# Films with (11-20) faces: calculated band gap and surface energy

Using GPAW 26.7.0 at the r2SCAN level, we calculated the band gap and surface energy of 10 films with (11-20) faces. The results are tabulated below.

```
crystal          crystal structure    film  band gap (eV)  surface energy (J/m²)
Al3NiCu(11-20)               P-3m1   8.1 Å           0.00                    1.5
GeC5(11-20)                   P3m1   4.1 Å           0.00                    1.5
AlP(11-20)               NiAs type   5.4 Å           0.00                    1.1
TaNbN2(11-20)                P-6m2   8.8 Å           0.00                    3.3
SrAlSi(11-20)                P-6m2   8.5 Å           0.00                    1.0
Ba2N(11-20)                   R-3m  11.8 Å           0.00                    0.3
SrZrPI(11-20)                  R3m   6.1 Å           0.00                    0.6
Sn3TeSeS(11-20)               P3m1   4.2 Å           1.33                    0.1
AlGaSbAs(11-20)                R3m   4.2 Å           1.83                    0.5
HgCdTe2(11-20)                P3m1   4.6 Å           2.24                    0.2
```

- Sorting the table by surface energy shows the band gap generally decreasing, with some exceptions.
- Compare AlGaSbAs(11-20) with Ba2N(11-20): the former has the higher surface energy, at 0.5 J/m² against 0.3 J/m², but its band gap of 1.83 eV is larger than the 0.00 eV of Ba2N(11-20).
- TaNbN2(11-20) tops the table for surface energy with 3.3 J/m², while Sn3TeSeS(11-20) comes last with 0.1 J/m².